## Table of maximum zone-centre phonon frequency without LO shift, Debye temperature, lattice parameter a and Poisson's ratio for crystals of space group Pmm2

Calculations with PET-OMat-S+D3(BJ) in UPET 0.3.1 supplied the maximum zone-centre phonon frequency without LO shift, Debye temperature, lattice parameter a and Poisson's ratio shown below for 9 crystals of space group Pmm2. Such calculations leave open whether each of these crystals can be made, and some of them exist only on paper.

| crystal | max. phonon at Γ, no LO shift (cm⁻¹) | elastic Debye temperature (K) | a (Å) | Poisson's ratio |
|---|---|---|---|---|
| YSc2InN4 | 594 | 642.97 | 3.2737 | 0.23 |
| Zn3CdO4 | 520 | 336.84 | 3.3194 | 0.38 |
| AlGaSbP | 404 | 333.35 | 4.1023 | 0.26 |
| In3AsP2 | 328 | 265.54 | 4.2176 | 0.30 |
| Al5Sb3Te3 | 355 | 236.18 | 4.2695 | 0.27 |
| Zn8Te7Se | 208 | 210.55 | 4.2711 | 0.32 |
| YAgTeS | 318 | 238.52 | 4.3702 | 0.27 |
| Mg8Te7Se | 295 | 174.74 | 4.4944 | 0.38 |
| Cd8Te7Se | 172 | 149.17 | 4.5795 | 0.37 |

The maximum zone-centre phonon frequency without LO shift is highest for YSc2InN4 and lowest for Cd8Te7Se, the two values being 594 cm⁻¹ and 172 cm⁻¹. Crystals with a higher maximum zone-centre phonon frequency without LO shift tend to have a smaller lattice parameter a, although the relation is not strict. Compared with In3AsP2, Al5Sb3Te3 has the higher maximum zone-centre phonon frequency without LO shift (355 cm⁻¹ against 328 cm⁻¹) and yet the larger lattice parameter a (4.2695 Å against 4.2176 Å).